**Calculated mean nearest-neighbour distance and density, crystals that contain tellurium**

The following table holds mean nearest-neighbour distance and density of 11 crystals that contain tellurium, as computed with PBEsol in the unnamed plane-wave code. We take the mean atomic mass from the formula, not from the calculations.

```json
[
  {"crystal": "ZnCuAgSiTe4 (I-4)", "mean atomic mass (u)": 97, "mean nearest-neighbour distance (Å)": 2.5719, "density (g/cm³)": 5.9},
  {"crystal": "Ba3Zr2Te7 (I4/mmm)", "mean atomic mass (u)": 124, "mean nearest-neighbour distance (Å)": 2.9864, "density (g/cm³)": 5.7},
  {"crystal": "ZnCd2TeS2 (Cm)", "mean atomic mass (u)": 80, "mean nearest-neighbour distance (Å)": 2.4795, "density (g/cm³)": 5.2},
  {"crystal": "PbTe (NiAs type)", "mean atomic mass (u)": 167, "mean nearest-neighbour distance (Å)": 3.2420, "density (g/cm³)": 8.2},
  {"crystal": "ZnTe (P6_422)", "mean atomic mass (u)": 96, "mean nearest-neighbour distance (Å)": 2.6625, "density (g/cm³)": 6.4},
  {"crystal": "Ni3TeO6 (R3)", "mean atomic mass (u)": 40, "mean nearest-neighbour distance (Å)": 1.9812, "density (g/cm³)": 6.5},
  {"crystal": "Ca3SiTe (P-6m2)", "mean atomic mass (u)": 55, "mean nearest-neighbour distance (Å)": 3.0762, "density (g/cm³)": 3.1},
  {"crystal": "SnPbTe2 (R-3m)", "mean atomic mass (u)": 145, "mean nearest-neighbour distance (Å)": 3.1662, "density (g/cm³)": 7.5},
  {"crystal": "BaTe (rock salt)", "mean atomic mass (u)": 132, "mean nearest-neighbour distance (Å)": 3.4709, "density (g/cm³)": 5.3},
  {"crystal": "LiTiTe2 (P-3m1)", "mean atomic mass (u)": 78, "mean nearest-neighbour distance (Å)": 2.8005, "density (g/cm³)": 5.8},
  {"crystal": "GeSnTe2 (Cm)", "mean atomic mass (u)": 112, "mean nearest-neighbour distance (Å)": 2.9282, "density (g/cm³)": 6.5}
]
```

The mean nearest-neighbour distance and the mean atomic mass tend to rise together here: a larger mean nearest-neighbour distance usually comes with a higher mean atomic mass. Compare Ca3SiTe with ZnCuAgSiTe4: the mean nearest-neighbour distance of Ca3SiTe is larger (3.0762 Å against 2.5719 Å), and still its mean atomic mass is lower, at 55 u against 97 u. The mean nearest-neighbour distance is largest for BaTe (3.4709 Å) and smallest for Ni3TeO6 (1.9812 Å).